The maximum zone-centre phonon frequency without LO shift, Poisson's ratio and lattice parameter a of crystals of space group P6_3/mmc that contain nitrogen from calculation

For 6 crystals of space group P6_3/mmc that contain nitrogen, the table gives the maximum zone-centre phonon frequency without LO shift, Poisson's ratio and lattice parameter a as calculated with SevenNet-l3i5 in SevenNet. The mean atomic mass is not computed but derived from the chemical formula.

| crystal | max. phonon at Γ, no LO shift (cm⁻¹) | Poisson's ratio | a (Å) | mean atomic mass (u) |
|---|---|---|---|---|
| ScN | 430.1 | 0.3145 | 3.7271 | 29.5 |
| Hf2SN2 | 633.7 | 0.3324 | 3.5927 | 83.4 |
| Ti3InN2 | 568.0 | 0.2961 | 3.0688 | 47.7 |
| Ti3GaN2 | 593.0 | 0.3033 | 3.0049 | 40.2 |
| Ti3AlN2 | 570.5 | 0.2844 | 2.9993 | 33.1 |
| HfMo2N3 | 597.4 | 0.2837 | 2.9628 | 68.7 |

Among these crystals, Hf2SN2 has the highest Poisson's ratio, at 0.3324, and HfMo2N3 the lowest Poisson's ratio, at 0.2837. Where the Poisson's ratio is higher, the lattice parameter a is mostly larger as well. Compared with ScN, Hf2SN2 has the higher Poisson's ratio (0.3324 against 0.3145), yet its lattice parameter a is smaller, at 3.5927 Å against 3.7271 Å. The mean Poisson's ratio is 0.2946 for the 3 crystals that contain titanium and 0.3102 for the others. In the series Ti3AlN2 0.2844, Ti3GaN2 0.3033, Ti3InN2 0.2961, one element moves down its group, but the Poisson's ratio does not change in one direction throughout.